r2SCAN+D3(BJ) calculations in VASP 6.6.1 supplied the band gap and mean nearest-neighbour distance of the 9 crystals of space group R3m in the following table. Unlike the other quantities, the mean atomic mass requires no calculation beyond the formula.

\begin{tabular}{lrrr}
\hline
crystal & band gap (eV) & mean atomic mass (u) & mean nearest-neighbour distance (Å) \\
\hline
Sb2TeSe2 & 0.529 & 105.81 & 2.90 \\
SnSb7 & 0.000 & 121.38 & 2.90 \\
SbAsTe2Se & 0.532 & 106.17 & 2.88 \\
CdPbTe2 & 0.736 & 143.70 & 2.88 \\
InBiS3 & 1.490 & 84.00 & 2.66 \\
AlIn4Sb2As3 & 0.000 & 95.45 & 2.62 \\
MoTeSe & 0.809 & 100.84 & 2.60 \\
HfMoS4 & 0.000 & 67.11 & 2.47 \\
ZnSiO3 & 0.000 & 28.29 & 1.84 \\
\hline
\end{tabular}

On the whole, the mean nearest-neighbour distance is larger where the mean atomic mass is higher. CdPbTe2 and Sb2TeSe2 do not fit the pattern. With 143.70 u, CdPbTe2 has a higher mean atomic mass than Sb2TeSe2 with 105.81 u, yet the mean nearest-neighbour distance of CdPbTe2 (2.88 Å) is smaller than that of Sb2TeSe2 (2.90 Å). The same holds for MoTeSe relative to InBiS3. Its mean atomic mass is higher (100.84 u against 84.00 u), while its mean nearest-neighbour distance is smaller (2.60 Å against 2.66 Å).